The table below lists the entropy at 298 K and volume per atom of 13 crystals of space group I-4, calculated with PBEsol in VASP.

| crystal | entropy at 298 K (J/(K·mol of atoms)) | volume per atom (Å³) |
|---|---|---|
| AlInCu2Te4 | 40.51 | 28.23 |
| In2CdSe4 | 41.70 | 28.22 |
| HfSnSe4 | 45.26 | 30.22 |
| Be2GeSnP4 | 21.38 | 18.38 |
| SrCaW2O8 | 22.81 | 13.68 |
| AlPO4 | 16.31 | 15.77 |
| BNO4 | 8.38 | 8.06 |
| Ba2WMoO8 | 25.59 | 16.39 |
| Ca2WMoO8 | 21.08 | 12.82 |
| SnSiO4 | 20.41 | 17.87 |
| ZnGaInTe4 | 43.82 | 31.06 |
| ZnAl2Se4 | 33.03 | 23.57 |
| LiGa2CuTe4 | 39.25 | 27.86 |

Taken as a whole, the table shows a tendency for the volume per atom to be larger in crystals whose entropy at 298 K is higher. SrCaW2O8 goes against this trend. Its entropy at 298 K is higher than that of SnSiO4, 22.81 J/(K·mol of atoms) against 20.41 J/(K·mol of atoms). Yet its volume per atom is smaller, 13.68 Å³ against 17.87 Å³.